A table of maximum atomic spin moment and band gap for crystals that contain titanium

Here we look at 17 crystals that contain titanium. Their maximum atomic spin moment and band gap, given in the table, come from calculations with HSE06 carried out in VASP. Before these calculations, the structures were relaxed with r2SCAN, a different method. Note that the column for the mean atomic mass comes from the formula alone and not from the calculations.

```
crystal       structure  max. spin moment of an atom (μB)  mean atomic mass (u)  band gap (eV)
TiN             WC type                              0.78                  30.9            0.0
Hf2TiNbO8         I-42m                              0.80                  52.1            2.2
LaTi2AlO6        Pmn2_1                              0.84                  35.8            2.3
LaTiTaNbO8           P2                              0.90                  49.1            2.1
TiAlO3              R3c                              0.92                  24.6            0.0
Ti3VO8             Cmmm                              0.98                  26.9            2.3
TiVO4            Pmc2_1                              1.03                  27.1            2.1
HfTiV2O8             Pm                              1.04                  38.0            2.2
TiVO4             I-4m2                              1.10                  27.1            0.0
Cs2TiPCl          P-6m2                              1.31                  76.0            0.0
Sr2TiRuO6        P4/mmm                              1.42                  42.0            0.0
Sr2TiRuO6          I4/m                              1.50                  42.0            0.0
TiNiO3              R3c                              1.68                  30.9            4.0
Ti2VWO8            Cmmm                              2.03                  38.2            0.0
Ti3CrN4          P4/mmm                              2.85                  31.5            0.0
Ti2Cr2CuAgS8       Imm2                              3.03                  44.8            0.4
TiFeO3              R-3                              3.68                  30.3            1.9
```

If we compare the band gap with the maximum atomic spin moment, no clear pattern emerges from these crystals. The maximum atomic spin moment ranges from 0.78 μB for TiN up to 3.68 μB for TiFeO3.